## Minimum direct gaps in a set of crystals of space group P4mm

The following table contains calculated values: the minimum direct gaps of 8 crystals of space group P4mm, obtained with PBEsol in FLEUR MaX-R8.1. Structural relaxation was carried out beforehand, with HSE06. Unlike the other columns, the mean atomic mass is not calculated but taken from the formula.

```
crystal  minimum direct gap (eV)  mean atomic mass (u)
NaNbO3                      2.61                  32.8
CaNbNO2                     2.00                  35.8
KNbO3                       2.49                  36.0
CaTaNO2                     1.99                  53.4
CsNbO3                      2.48                  54.8
BaNbNO2                     1.76                  55.2
SrTaNO2                     1.28                  62.9
BaTaNO2                     1.35                  72.9
```

The mean atomic mass and the minimum direct gap tend to move in opposite directions: where the mean atomic mass is higher, the minimum direct gap is usually smaller. Compare KNbO3 with CaNbNO2. The mean atomic mass is higher for KNbO3 (36.0 u, against 35.8 u), while the minimum direct gap of KNbO3 is larger (2.49 eV, against 2.00 eV). Averaged over the 5 crystals that contain nitrogen, the minimum direct gap is 1.68 eV. For the remaining crystals the mean is 2.53 eV.